**Computed elastic constant C12, band gap, Debye temperature and elastic constant C33 for crystals of two elements**

Calculation setup: PBE, code unnamed. The table gives elastic constant C12, band gap, Debye temperature and elastic constant C33 for 6 crystals of two elements.

```
crystal            C12 (GPa)  band gap (eV)  elastic Debye temperature (K)  C33 (GPa)
Ag2Cl (CdI2 type)      36.31            0.0                         165.07     127.15
NiAg (P4/mmm)          85.11            0.0                         295.34     153.93
NbN (I4_1md)          142.80            0.3                         791.94     608.11
InP (wurtzite)         42.23            0.5                         288.88     119.15
TiO2 (rutile)         168.61            1.9                         773.63     473.49
HfO2 (rutile)         179.13            3.9                         473.16     450.01
```

There is a positive tendency between elastic constant C12 and band gap. Where the elastic constant C12 is higher, the band gap is mostly larger too. NiAg goes against this: its elastic constant C12 is higher than that of InP (85.11 GPa against 42.23 GPa), yet its band gap is smaller (0.0 eV against 0.5 eV).